Calculated Young's modulus and elastic constant C33 for crystals of space group I4/m

Below, Young's modulus and elastic constant C33 for 18 crystals of space group I4/m. All of it was calculated in SevenNet at the SevenNet-l3i5 level.

| crystal | Young's modulus (GPa) | C33 (GPa) |
|---|---|---|
| Mg5TeS4 | 94.3 | 109.6 |
| Ti5Se4 | 90.0 | 133.0 |
| Zr4HfO10 | 252.7 | 473.2 |
| Hf4CrN5 | 207.3 | 451.4 |
| Nb5Se4 | 81.7 | 130.8 |
| Mg4VO5 | 210.9 | 245.4 |
| Sr4CaO5 | 138.9 | 165.7 |
| Ti4CrN5 | 288.5 | 448.0 |
| Hf5Se4 | 92.1 | 149.6 |
| Co2NiPt12 | 206.9 | 310.1 |
| Ba4CaO5 | 94.7 | 117.5 |
| CoNi2Pt12 | 192.5 | 310.8 |
| Zr4CrN5 | 241.5 | 435.2 |
| Nb4VN5 | 217.9 | 516.5 |
| VW4N5 | 139.4 | 466.0 |
| Ta4C5 | 386.6 | 586.3 |
| Pd4W | 151.0 | 235.1 |
| Zr5Se4 | 83.0 | 139.5 |

A higher elastic constant C33 usually comes with a higher Young's modulus here, with some exceptions. Compare VW4N5 and Mg4VO5. The elastic constant C33 of VW4N5 is higher (466.0 GPa against 245.4 GPa), but its Young's modulus is lower (139.4 GPa against 210.9 GPa). Compare Nb4VN5 with Ti4CrN5 as well. The elastic constant C33 is higher for Nb4VN5, 516.5 GPa against 448.0 GPa, yet the Young's modulus of Nb4VN5 is lower: 217.9 GPa against 288.5 GPa for Ti4CrN5. The mean Young's modulus is 86.7 GPa for the 4 crystals that contain selenium and 201.7 GPa for all the others. Ta4C5 has the highest Young's modulus in the table, 386.6 GPa, while Nb5Se4 has the lowest, 81.7 GPa. Swap one element for the next one down the group and the Young's modulus goes down: Ti4CrN5 288.5 GPa, Zr4CrN5 241.5 GPa, Hf4CrN5 207.3 GPa.